Here 6 crystals with the rock-salt structure that contain carbon are listed with bulk modulus, Young's modulus, lattice parameter a and density of states near the Fermi level. These values were calculated in CP2K 2026.2 with PBE.

```
crystal  bulk modulus (GPa)  Young's modulus (GPa)  a (Å)  DOS within 0.2 eV of the Fermi level (states/eV per atom)
InC                     124                  149.1  4.849                                                       0.53
ScC                     155                  192.2  4.678                                                       0.70
TaC                     328                  546.8  4.459                                                       0.31
GeC                     152                  233.9  4.425                                                       0.45
WC                      371                  460.3  4.367                                                       0.53
SiC                     247                  475.1  4.052                                                       0.15
```

The Young's modulus ranges from 149.1 GPa for InC to 546.8 GPa for TaC. Crystals with a higher Young's modulus mostly have a higher bulk modulus as well. The rule has exceptions. The tendency fails for TaC and WC. The Young's modulus is 546.8 GPa for TaC and 460.3 GPa for WC. The bulk modulus is 328 GPa for TaC and 371 GPa for WC, so that of TaC is lower.